Summary of calculated outward shift of the neighbours and maximum shift of a host atom in mercury vacancies in crystals that contain tellurium

Here we summarize Stillinger-Weber calculations in LAMMPS of the outward shift of the neighbours and maximum shift of a host atom for 12 mercury vacancies in crystals that contain tellurium.

| crystal | crystal structure | defect | mean outward shift of neighbours (Å) | max. shift of a host atom (Å) |
|---|---|---|---|---|
| Hg6Te3Se2S | P3m1 | Hg vacancy (site 6 of 6), cell of 35 atoms | 0.04 | 0.073 |
| Hg6TeSe5 | P3m1 | Hg vacancy (site 5 of 6), cell of 35 atoms | 0.03 | 0.032 |
| Hg2TeS | P-4m2 | Hg vacancy, −0.5% biaxial strain in the (001) plane, cell of 31 atoms | -0.12 | 0.510 |
| Hg5Te2S3 | R3m | Hg vacancy (site 5 of 5), cell of 29 atoms | -0.32 | 0.455 |
| ZnHg3Te2Se2 | Cm | Hg vacancy (next to 1 Se and 3 Te), cell of 31 atoms | -0.36 | 0.579 |
| ZnCdHgTe3 | P3m1 | Hg vacancy, cell of 23 atoms | -0.55 | 0.563 |
| ZnHg2Te3 | Cm | Hg vacancy (site 4 of 4), cell of 23 atoms | -0.55 | 0.591 |
| Zn2CdHg3Te6 | P3m1 | Hg vacancy (site 1 of 3), cell of 35 atoms | -0.57 | 0.581 |
| CdHg3Te4 | Pmm2 | Hg vacancy (site 2 of 4), cell of 31 atoms | -0.57 | 0.605 |
| Cd2HgTe3 | I-4m2 | Hg vacancy, cell of 29 atoms | -0.57 | 0.574 |
| HgCdTe2 | Cm | Hg vacancy (site 2 of 3), cell of 35 atoms | -0.58 | 0.585 |
| CdHg5Te6 | P31m | Hg vacancy (site 1 of 2), cell of 35 atoms | -0.58 | 0.602 |

The maximum shift of a host atom is largest for the Hg vacancy in CdHg3Te4, with 0.605 Å, and smallest for the Hg vacancy in Hg6TeSe5, with 0.032 Å. Crystals with a larger maximum shift of a host atom mostly have a smaller outward shift of the neighbours, though the trend is not strict.

The trend does not hold for the Hg vacancy in ZnHg2Te3 and the Hg vacancy in Cd2HgTe3. With 0.591 Å against 0.574 Å, the Hg vacancy in ZnHg2Te3 has the larger maximum shift of a host atom, and still its outward shift of the neighbours, at -0.55 Å, is larger than that of the Hg vacancy in Cd2HgTe3, at -0.57 Å. A second exception is the Hg vacancy in CdHg3Te4 against the Hg vacancy in HgCdTe2: the Hg vacancy in CdHg3Te4 has the larger maximum shift of a host atom (0.605 Å against 0.585 Å), yet its outward shift of the neighbours of -0.57 Å is larger than the -0.58 Å of the Hg vacancy in HgCdTe2. Taking only the 3 crystals that contain selenium, the mean maximum shift of a host atom is 0.228 Å. The remaining crystals average 0.563 Å.